Here are 10 crystals that contain magnesium with their effective electron mass, effective hole mass and mean nearest-neighbour distance. None of these numbers were measured. They come from PBE+D3 calculations run in SIESTA. One caution applies. Some of these crystals exist only on paper, and calculations like these do not reveal which ones can be made.

```
crystal,structure,electron mass (mₑ),hole mass (mₑ),mean nearest-neighbour distance (Å)
MgZn2CdSi2O8,C2/m,0.30,1.13,1.818
Mg2Zn3CdO6,Cm,0.21,0.74,2.006
MgZnCdO3,Cm,0.19,0.61,2.022
MgZnSn2O6,R3,0.22,2.19,2.065
Mg6TeSeS4,R3,0.24,0.75,2.496
MgZnSe2,Cm,0.15,0.39,2.504
MgCd5Se4S2,P3m1,0.12,0.35,2.573
MgHgTeSe,R3m,0.07,0.15,2.672
Mg2CdHg3Te6,C2,0.07,0.17,2.795
MgTe,zinc blende,0.17,0.42,2.798
```

- At the top for mean nearest-neighbour distance stands MgTe, with 2.798 Å. At the bottom stands MgZn2CdSi2O8, with 1.818 Å.
- Sort the crystals by effective electron mass, and the mean nearest-neighbour distance mostly falls as you go.
- Not every crystal fits. Mg6TeSeS4 has a larger effective electron mass than Mg2Zn3CdO6, 0.24 mₑ against 0.21 mₑ. Yet its mean nearest-neighbour distance is larger, 2.496 Å against 2.006 Å.